The table below gives calculated values of the band gap, density and lattice parameter a for 10 crystals with the wurtzite structure. All calculations used WC as implemented in GPAW.

| crystal | band gap (eV) | density (g/cm³) | a (Å) |
|---|---|---|---|
| SiC | 2.2 | 3.2 | 3.0816 |
| BeTe | 2.1 | 5.1 | 3.9543 |
| AlP | 1.8 | 2.3 | 3.8630 |
| GaP | 1.3 | 4.1 | 3.8649 |
| CuI | 1.2 | 5.9 | 4.2142 |
| AgCl | 1.1 | 4.6 | 4.2193 |
| BP | 0.9 | 3.0 | 3.1822 |
| SiGe | 0.4 | 3.9 | 3.9119 |
| GeSn | 0.0 | 5.6 | 4.3066 |
| HgTe | 0.0 | 7.9 | 4.6041 |

- HgTe shows the largest lattice parameter a in the set, 4.6041 Å, and SiC the smallest, 3.0816 Å.
- With few exceptions, the lattice parameter a is larger where the density is higher.
- Exceptions do occur. SiC has a higher density than AlP (3.2 g/cm³ against 2.3 g/cm³), yet its lattice parameter a is smaller (3.0816 Å against 3.8630 Å).